Project table of point defects in crystals that contain osmium with defect formation energy and maximum shift of a host atom

What follows are 12 point defects in crystals that contain osmium with their defect formation energy and maximum shift of a host atom. Every value comes from our own PBEsol calculations in VASP.

\begin{tabular}{lrrrr}
\hline
crystal & crystal structure & defect & defect formation energy (eV) & max. shift of a host atom (Å) \\
\hline
OsO2 & rutile & Os vacancy, cell of 23 atoms & -1.54 & 0.3 \\
Al4RuOs & C2/m & Ru-on-Os antisite, cell of 36 atoms & -0.34 & 0.0 \\
CsOs2O6 & Fd-3m & Cs interstitial, cell of 37 atoms & 0.07 & 1.0 \\
OsMo3 & Pm-3n & Os-on-Mo antisite, cell of 32 atoms & 0.34 & 0.0 \\
Cd3Os4Si3 & C2/m & Cd vacancy (next to 4 Cd and 8 Os), cell of 29 atoms & 0.42 & 1.1 \\
LaOs4As12 & Im-3 & As-on-Os antisite, cell of 34 atoms & 2.10 & 0.2 \\
OsSi & P2\_13 & Si vacancy, cell of 31 atoms & 2.82 & 0.1 \\
OsSe2 & Pa-3 & Os-on-Se antisite, cell of 24 atoms & 3.38 & 0.1 \\
K2OsBr6 & Fm-3m & K vacancy, cell of 35 atoms & 3.58 & 0.0 \\
TiOs & CsCl type & Ti vacancy, cell of 31 atoms & 3.63 & 0.1 \\
OsB2 & Pmmn & B interstitial, cell of 25 atoms & 3.83 & 0.2 \\
TiOsP & P-62m & P vacancy (next to 3 Os and 6 Ti), cell of 26 atoms & 3.91 & 0.3 \\
\hline
\end{tabular}

The highest defect formation energy belongs to the P vacancy in TiOsP, with 3.91 eV, and the lowest defect formation energy to the Os vacancy in OsO2, with -1.54 eV. Do not look for a trend between the defect formation energy and the maximum shift of a host atom here, because the table does not show one. All defects here are neutral. Their energies refer to atoms exchanged with the pure elements.